The table lists 7 crystals of space group I-4m2. For each, it gives the elastic constant C12, formation energy and Debye temperature. The values were calculated with r2SCAN in VASP 6.6.1.

| crystal | C12 (GPa) | formation energy (eV/atom) | elastic Debye temperature (K) |
|---|---|---|---|
| GaIn2Bi2P | 21.1 | -0.101 | 198 |
| Al2AgAsSe2 | 28.9 | -0.680 | 264 |
| LaNbGe2O8 | 60.7 | -2.467 | 485 |
| Al3AsP2 | 32.9 | -0.703 | 500 |
| Hf2SiGeO8 | 84.1 | -3.198 | 570 |
| Ti2SiGeO8 | 129.1 | -2.765 | 706 |
| GaB2PN2 | 33.9 | -0.399 | 968 |

A higher elastic constant C12 generally went with a lower formation energy. This was a tendency, not a strict rule. An exception appeared with Ti2SiGeO8. Its elastic constant C12 of 129.1 GPa exceeded the 84.1 GPa of Hf2SiGeO8. Its formation energy of -2.765 eV/atom was nonetheless higher than that of Hf2SiGeO8, which was -3.198 eV/atom.